For 7 films that contain palladium I calculated the surface energy, work function and density of states near the Fermi level with PBEsol, running the calculations in Quantum ESPRESSO. The results are in the table that follows.

```
crystal        crystal structure    film  surface energy (J/m²)  work function (eV)  DOS within 0.2 eV of the Fermi level (states/eV per atom)
MgPdO2(10-10)               R-3m   3.5 Å                  0.882                 4.9                                                        0.7
PdSi(001)                   Pnma   9.2 Å                  1.810                 4.7                                                        0.4
PdPtSi(10-10)              P-62m  11.1 Å                  1.863                 5.0                                                        0.3
Pd4S(100)                P-42_1c   5.1 Å                  1.229                 5.1                                                        1.0
Pd2Ge(10-10)               P-62m  17.4 Å                  1.578                 4.8                                                        0.3
PdPtGe2(100)              Pmn2_1   5.5 Å                  1.379                 4.6                                                        0.5
YNbPd(110)                  I4mm   9.1 Å                  1.395                 3.4                                                        1.1
```

A higher density of states near the Fermi level usually goes with a lower surface energy here. YNbPd(110) and MgPdO2(10-10) go against this: with 1.1 states/eV per atom against 0.7 states/eV per atom, YNbPd(110) has the higher density of states near the Fermi level, while its surface energy (1.395 J/m²) is higher than that of MgPdO2(10-10) (0.882 J/m²).